Listed here are 14 crystals of three elements with their bulk modulus and elastic constant C13, calculated with PET-MAD-S 1.6 in UPET 0.3.1.

```
crystal    structure  bulk modulus (GPa)  C13 (GPa)
Hf4RuN5       I4/mmm              229.29         98
Sc4GaN5         R-3m              212.28         95
TiVC2          P-4m2              199.06        158
NbVC           I-4m2              185.40         98
Y2Sc5N7         R-3m              174.58         74
LiMgC12       P6/mmm              141.36        -10
ScTaP2         P-3m1              128.74         91
Ti3Nb2Al3   P6_3/mcm              116.47         68
Zr2TiZn       P4/mmm               93.28         90
MgAuAs        P6_3mc               76.67         43
Ta3VO10          P-4               58.81         30
In3Sb2P        I-4m2               49.03         39
Ga5InSb6        P3m1               46.60         24
Tl5CuSe8       P-42m               28.93         23
```

The bulk modulus tends to be higher in crystals whose elastic constant C13 is higher. Compare MgAuAs and LiMgC12. The elastic constant C13 is 43 GPa for MgAuAs and -10 GPa for LiMgC12. The bulk modulus of MgAuAs, 76.67 GPa, is nevertheless lower than that of LiMgC12, 141.36 GPa.

ScTaP2 and Y2Sc5N7 are also an exception. ScTaP2 has the higher elastic constant C13 (91 GPa against 74 GPa), yet its bulk modulus is lower (128.74 GPa against 174.58 GPa). TiVC2 has the highest elastic constant C13, at 158 GPa, and LiMgC12 the lowest, at -10 GPa. Crystals that contain titanium (3 of them) have a mean elastic constant C13 of 105 GPa, compared with 55 GPa for the others.